# Volume per atom and density across a set of crystals that contain caesium

The table lists 11 crystals that contain caesium together with their volume per atom and density, as calculated with MACE-MPA-0 in MACE. The mean atomic mass in the table follows from the formula alone, so no calculation was needed for it.

| crystal | structure | volume per atom (Å³) | density (g/cm³) | mean atomic mass (u) |
|---|---|---|---|---|
| CsTiCuN2 | P-4m2 | 18.39 | 4.918 | 54 |
| CsScMo2O8 | P-3m1 | 21.47 | 3.207 | 41 |
| Cs2CO3 | P6_3/mcm | 21.75 | 4.146 | 54 |
| CsCN | Amm2 | 26.82 | 3.280 | 53 |
| CsH | CsCl type | 28.46 | 3.906 | 67 |
| Cs2InAgCl6 | Fm-3m | 30.61 | 3.804 | 70 |
| Cs2YAgCl6 | Fm-3m | 32.22 | 3.480 | 68 |
| Cs2AgBiBr6 | Fm-3m | 38.30 | 4.605 | 106 |
| CsCl | rock salt | 43.71 | 3.198 | 84 |
| CsGeI3 | P4/mbm | 43.74 | 4.451 | 117 |
| Cs2KInI6 | Fm-3m | 50.66 | 3.871 | 118 |

At the top end of the volume per atom column is Cs2KInI6 (50.66 Å³), and at the bottom end is CsTiCuN2 (18.39 Å³). On the whole, the mean atomic mass follows the volume per atom upward, although some crystals may not fit the trend. CsCN and CsTiCuN2 go against this. The volume per atom of CsCN is larger (26.82 Å³ versus 18.39 Å³), but its mean atomic mass, 53 u, is lower than the 54 u of CsTiCuN2.